Density and lattice parameter c for a set of crystals of space group I-4 that contain tellurium

For 6 crystals of space group I-4 that contain tellurium, the density and lattice parameter c were calculated with r2SCAN+D3(BJ) using the unnamed code and are given below.

```
crystal,density (g/cm³),c (Å)
BeCu2GeTe4,5.94,11.59
Ga2CdTe4,5.65,11.80
ZnCu2GeTe4,6.03,11.92
AlGaCu2Te4,5.67,11.94
LiIn2AgTe4,5.38,12.66
MgZnCd2Te4,5.27,12.76
```

As a rule, crystals whose density is higher have a smaller lattice parameter c. An exception is formed by ZnCu2GeTe4 and BeCu2GeTe4: ZnCu2GeTe4 has the higher density (6.03 g/cm³ against 5.94 g/cm³), yet its lattice parameter c is larger (11.92 Å against 11.59 Å). Averaged over the 3 crystals that contain copper, the density is 5.88 g/cm³, compared with 5.43 g/cm³ for the rest of the table. With 6.03 g/cm³, the density of ZnCu2GeTe4 is the highest in the table. That of MgZnCd2Te4, 5.27 g/cm³, is the lowest.